## Minimum direct gaps of crystals that contain antimony

I calculated the minimum direct gaps of 14 crystals that contain antimony with WC, using FLEUR MaX-R8.1, and collected the results in the table below. Before these calculations, the crystal structures were relaxed with PBEsol. Note on the mean atomic mass: it is derived from the formula, not from the calculations.

| crystal | structure | mean atomic mass (u) | minimum direct gap (eV) |
|---|---|---|---|
| Tl3SbS3 | R3m | 118.73 | 1.161 |
| Ba2ZnSb2 | Ibam | 116.71 | 0.434 |
| InAlSb2 | P3m1 | 96.33 | 0.388 |
| Al2BiSb | R3m | 96.18 | 0.396 |
| KSnSb | P6_3mc | 93.19 | 0.375 |
| AlInSbAs | Pmm2 | 84.62 | 0.152 |
| TiCoSb | half-Heusler | 76.19 | 1.804 |
| ScNiSb | half-Heusler | 75.14 | 1.305 |
| Al2InSbAs2 | I-4m2 | 73.40 | 0.593 |
| AlGa2SbAs2 | I-4m2 | 73.01 | 0.221 |
| Al4Sb3P | Pmm2 | 63.02 | 0.581 |
| AlGa2SbP2 | I-4m2 | 58.36 | 0.454 |
| Na3Sb | P6_3/mmc | 47.68 | 0.441 |
| Al3SbP2 | I-4m2 | 44.11 | 1.121 |

I find the largest minimum direct gap for TiCoSb (1.804 eV) and the smallest minimum direct gap for AlInSbAs (0.152 eV). The minimum direct gap and the mean atomic mass appear unrelated in this set of crystals. Averaged over the 3 crystals that contain arsenic, the minimum direct gap is 0.322 eV. For the rest it is 0.769 eV.